For 9 barium vacancies, the defect formation energy and maximum atomic spin moment were calculated with r2SCAN, using GPAW 26.7.0, and are listed below.

| crystal | crystal structure | defect | defect formation energy (eV) | max. spin moment of an atom (μB) |
|---|---|---|---|---|
| BaCoO3 | P6_3/mmc | Ba vacancy, cell of 29 atoms | 8.50 | 0.98 |
| BaO | rock salt | Ba vacancy, cell of 31 atoms | 6.94 | 0.19 |
| Ba3ZrTi2O9 | Amm2 | Ba vacancy (site 1 of 2), cell of 29 atoms | 9.68 | 0.16 |
| Ba3MgNb2O9 | P-3m1 | Ba vacancy (site 1 of 2), cell of 29 atoms | 9.90 | 0.27 |
| Ba3CaRu2O9 | P6_3/mmc | Ba vacancy (site 1 of 2), cell of 29 atoms | 8.05 | 1.26 |
| Ba2ZnWO6 | Fm-3m | Ba vacancy, cell of 39 atoms | 9.92 | 0.08 |
| BaTiO3 | Amm2 | Ba vacancy, cell of 29 atoms | 9.84 | 0.30 |
| BaAlBO3F2 | P-62c | Ba vacancy, cell of 47 atoms | 12.71 | 0.11 |
| BaClF | P4/nmm | Ba vacancy, cell of 23 atoms | 12.57 | 0.16 |

As a tendency, the crystals with the larger maximum atomic spin moments have the lower defect formation energies. The Ba vacancy in BaCoO3 and the Ba vacancy in BaO depart from this tendency. The maximum atomic spin moment of the Ba vacancy in BaCoO3 is larger (0.98 μB against 0.19 μB), but its defect formation energy is higher (8.50 eV against 6.94 eV).

The Ba vacancy in Ba3MgNb2O9 and the Ba vacancy in Ba3ZrTi2O9 form another exception. Of the two, the Ba vacancy in Ba3MgNb2O9 has the larger maximum atomic spin moment, 0.27 μB against 0.16 μB, but its defect formation energy of 9.90 eV is higher than the 9.68 eV of the Ba vacancy in Ba3ZrTi2O9. Of all entries, the Ba vacancy in BaAlBO3F2 has the highest defect formation energy (12.71 eV) and the Ba vacancy in BaO the lowest defect formation energy (6.94 eV). Only neutral defects are considered. Atoms removed or added are exchanged with the pure elements.